### Computed minimum direct gap, ionisation energy and electron affinity of selected films that contain silicon

Listed here are 10 films that contain silicon with their minimum direct gap, ionisation energy and electron affinity. The values were calculated with PW91, using SIESTA 5.4.2. The geometries were taken from an earlier relaxation with PBEsol.

```
crystal         crystal structure              film  minimum direct gap (eV)  ionisation energy (eV)  electron affinity (eV)
SiGeO4(001)                  P2_1            21.1 Å                    2.674                     8.0                    5.33
In2Si2O7(110)                C2/m            10.4 Å                    2.431                     7.3                    5.00
SiO2(0001)                 P3_221             5.5 Å                    3.677                     8.4                    4.77
Si3C(100)                  Pmn2_1             6.7 Å                    0.506                     4.6                    4.48
Si7Sn(010)                   Cmm2  19.0 Å, H-capped                    0.397                     4.3                    3.95
Si3GeSn2(100)               I-4m2   6.2 Å, H-capped                    1.098                     4.6                    3.52
Si2N2O(010)                Cmc2_1            11.0 Å                    3.232                     6.6                    3.46
TiSiN2O(010)                   Cc             8.7 Å                    1.722                     5.0                    3.26
SiGe(100)                   I-4m2   3.9 Å, H-capped                    2.053                     5.0                    2.91
Sc2TiSiO7(010)                 Cm             4.3 Å                    3.242                     5.1                    1.90
```

At one end of the range stands SiO2(0001), with a minimum direct gap of 3.677 eV. At the other stands Si7Sn(010), with 0.397 eV. As a rule, though not without exceptions, the crystals whose minimum direct gap is larger also have the higher ionisation energy.

One exception is Sc2TiSiO7(010): its minimum direct gap of 3.242 eV is larger than the 2.674 eV of SiGeO4(001), but its ionisation energy, 5.1 eV, is lower than that of SiGeO4(001), 8.0 eV. Among the entries, 6 crystals contain oxygen. Their mean minimum direct gap is 2.830 eV, while that of the others is 1.014 eV.